Listed here are band gap, density of states near the Fermi level and surface energy for 9 films with (10-10) faces. They were obtained from calculations with CP2K 2026.2 at the LDA level.

```
crystal         crystal structure    film  band gap (eV)  DOS within 0.2 eV of the Fermi level (states/eV per atom)  surface energy (J/m²)
NiTe2(10-10)            CdI2 type  10.0 Å           0.00                                                       0.56                    0.7
NiCuSb2(10-10)              P-3m1  14.0 Å           0.00                                                       0.40                    0.9
NiSb(10-10)             NiAs type  13.6 Å           0.00                                                       0.60                    1.1
Zr(10-10)                     hcp  11.0 Å           0.00                                                       1.38                    1.9
Y(10-10)                      hcp   9.3 Å           0.00                                                       1.93                    1.2
VMoN2(10-10)                P-3m1   4.9 Å           0.00                                                       0.55                    2.7
CoSn(10-10)                P6/mmm   6.0 Å           0.00                                                       1.04                    1.8
RbC8(10-10)                P6/mmm   8.6 Å           0.00                                                       0.58                    3.2
CuO(10-10)               wurtzite   5.4 Å           0.00                                                       0.74                    0.9
```

In this table the surface energy is highest for RbC8(10-10) and lowest for NiTe2(10-10), with values of 3.2 J/m² and 0.7 J/m². Sorting the crystals by surface energy gives no systematic ordering of the density of states near the Fermi level. Averaged over the 3 crystals that contain nickel, the surface energy is 0.9 J/m², against 1.9 J/m² for the remaining crystals.